Collected below are the minimum direct gaps of 7 crystals that contain sulfur, obtained from PW91 calculations carried out with FLEUR MaX-R8.1. For the structures themselves, a prior relaxation with PBEsol was used. Unlike the other columns, the mean atomic mass requires no calculation, since it is fixed by the formula.

| crystal | minimum direct gap (eV) | mean atomic mass (u) |
|---|---|---|
| ZnHgSeS (R3m) | 0.249 | 94.3 |
| Zn3Cd3Se5S (P3m1) | 0.652 | 80.0 |
| Mg2TeS (P3m1) | 1.567 | 52.1 |
| Zr2SN2 (P6_3/mmc) | 1.652 | 48.5 |
| ZnS (P6_3mc) | 2.226 | 48.7 |
| Na2S (antifluorite) | 2.560 | 26.0 |
| Al2CdS4 (I-4) | 2.980 | 42.1 |

Where the minimum direct gap is larger, the mean atomic mass is usually lower. Counter to this trend, the minimum direct gap of ZnS (2.226 eV) is larger than that of Zr2SN2 (1.652 eV), and yet the mean atomic mass of ZnS (48.7 u) is higher than that of Zr2SN2 (48.5 u). Taken together, the 3 crystals that contain zinc reach a mean minimum direct gap of 1.042 eV. For the remaining crystals the mean is 2.190 eV. Of the crystals listed, Al2CdS4 has the largest minimum direct gap, at 2.980 eV, and ZnHgSeS the smallest, at 0.249 eV.